Using PBE as implemented in VASP 6.6.1, the density and volume per atom of 10 crystals that contain sulfur were calculated. The results are shown below. Unlike the other columns, the mean atomic mass comes from the formula alone and not from the calculations.

| crystal | density (g/cm³) | mean atomic mass (u) | volume per atom (Å³) |
|---|---|---|---|
| Ge2Bi2S (P4/mmm) | 6.2 | 119.06 | 31.8 |
| Ga2Te2S (P4/mmm) | 4.5 | 85.34 | 31.3 |
| Sn3TeS2 (I4/mmm) | 5.5 | 91.31 | 27.6 |
| In2S (P-3m1) | 5.4 | 87.23 | 26.6 |
| In2S (P-1) | 5.5 | 87.23 | 26.6 |
| PbS (CsCl type) | 8.2 | 119.63 | 24.4 |
| Na3S2 (P-3m1) | 1.9 | 26.62 | 23.3 |
| TeS2 (I4/mcm) | 4.8 | 63.91 | 21.9 |
| CdS2O2 (I4/mmm) | 3.9 | 41.71 | 17.9 |
| Zn2S3 (R-3m) | 4.4 | 45.39 | 17.3 |

Taken as a whole, the table shows a tendency for the volume per atom to be larger in crystals whose mean atomic mass is higher. For PbS (mean atomic mass 119.63 u, volume per atom 24.4 Å³) and Ga2Te2S (mean atomic mass 85.34 u, volume per atom 31.3 Å³), the tendency fails: the higher mean atomic mass belongs to PbS, yet its volume per atom is smaller. Ge2Bi2S and PbS have nearly the same mean atomic mass, 119.06 u and 119.63 u, but clearly different volumes per atom, 31.8 Å³ and 24.4 Å³. Ge2Bi2S shows the largest volume per atom in the table (31.8 Å³), while the smallest belongs to Zn2S3 (17.3 Å³).